# Computed Poisson's ratio, shear modulus, volume per atom and transverse speed of sound of crystals of space group Cm

The Poisson's ratio, shear modulus, volume per atom and transverse speed of sound shown here for 8 crystals of space group Cm come from PET-OMat-S calculations run in UPET. Some of these crystals exist only on paper, and calculations like these cannot show whether all of them can be made.

```
crystal         Poisson's ratio  shear modulus (GPa)  volume per atom (Å³)  transverse speed of sound (km/s)
Sr2MgCd3Bi2Sb2             0.31                 15.0                  32.3                             1.560
ZnCdHgS3                   0.33                 21.4                  24.2                             1.989
Ga5InSb3P3                 0.25                 32.5                  26.1                             2.581
Si3Ge5SnPb                 0.24                 34.6                  25.4                             2.615
Al5Ni2Cu2Ir                0.29                 68.2                  13.8                             3.153
Co2NiRhRu                  0.24                104.4                  12.1                             3.156
YGa5N6                     0.29                 70.6                  12.8                             3.536
VMoSiGe3                   0.19                117.1                  14.7                             3.973
```

Crystals with a higher Poisson's ratio mostly have a lower shear modulus. YGa5N6 and Si3Ge5SnPb go against this tendency. The Poisson's ratio of YGa5N6 is higher (0.29 against 0.24), but its shear modulus is higher (70.6 GPa against 34.6 GPa).